Comparison of crystals of space group Pmm2 by calculated densities of states near the Fermi level

The table collects the calculated densities of states near the Fermi level of 16 crystals of space group Pmm2, obtained with LDA as implemented in FLEUR. The crystal structures had previously been relaxed with PBE. The mean atomic mass listed in the table is obtained from the formula alone, not from the calculations.

```
crystal	DOS within 0.2 eV of the Fermi level (states/eV per atom)	mean atomic mass (u)
NiPdPtRu3	1.503	110.6
FeCo3	1.395	58.2
CoAg2Au	1.058	117.9
Ni3Cu2AgBi2	0.629	103.6
VMo3P4	0.555	57.8
Ti2TaVSi4	0.537	55.0
ZrCu6Mo	0.431	71.1
ZrAl2Sn	0.417	66.0
Cu3Ag3Bi2	0.392	116.5
TlCdAg2	0.307	133.1
Ag5PdSn2	0.292	110.4
AlAg6Bi	0.287	110.4
ZnAg2Au	0.276	119.5
AlAg6Pb	0.272	110.2
Si3GeSnC3	0.160	39.0
NbWCN	0.121	75.7
```

The density of states near the Fermi level is highest for NiPdPtRu3 (1.503 states/eV per atom) and lowest for NbWCN (0.121 states/eV per atom). No clear relation between density of states near the Fermi level and mean atomic mass is apparent in this table.